Calculations with the unnamed code at the PBEsol level furnish the density of states near the Fermi level and surface energy of the 8 films with (001) faces that contain antimony collected in the following table.

```
crystal         crystal structure    film  DOS within 0.2 eV of the Fermi level (states/eV per atom)  surface energy (J/m²)
ThSb(001)               rock salt   9.4 Å                                                      0.612                  0.727
Ni3Sn2Sb2(001)               C2/m   5.1 Å                                                      0.573                  0.803
NiSbSe(001)                 P2_13   9.0 Å                                                      0.446                  0.619
NiSbS(001)                  P2_13  11.7 Å                                                      0.440                  0.630
InAu3BiSb(001)             P2_1/m   8.8 Å                                                      0.397                  0.470
InAu3Sb2(001)              I4/mmm   8.6 Å                                                      0.380                  0.318
AuSn2Sb2(001)                C2/c   6.5 Å                                                      0.358                  0.396
AuSnSb(001)                 P2_13  10.0 Å                                                      0.341                  0.508
```

No crystal in the table exceeds ThSb(001) in density of states near the Fermi level (0.612 states/eV per atom), and none falls below AuSnSb(001) (0.341 states/eV per atom). The density of states near the Fermi level and the surface energy broadly rise together: where the one is higher, the other is usually higher as well. The tendency does not hold for InAu3Sb2(001) and AuSnSb(001). Although the density of states near the Fermi level of InAu3Sb2(001) is higher (0.380 states/eV per atom as against 0.341 states/eV per atom), its surface energy of 0.318 J/m² is lower than the 0.508 J/m² of AuSnSb(001). Averaged over the 4 crystals that contain gold, the density of states near the Fermi level is 0.369 states/eV per atom, compared with 0.518 states/eV per atom for the others.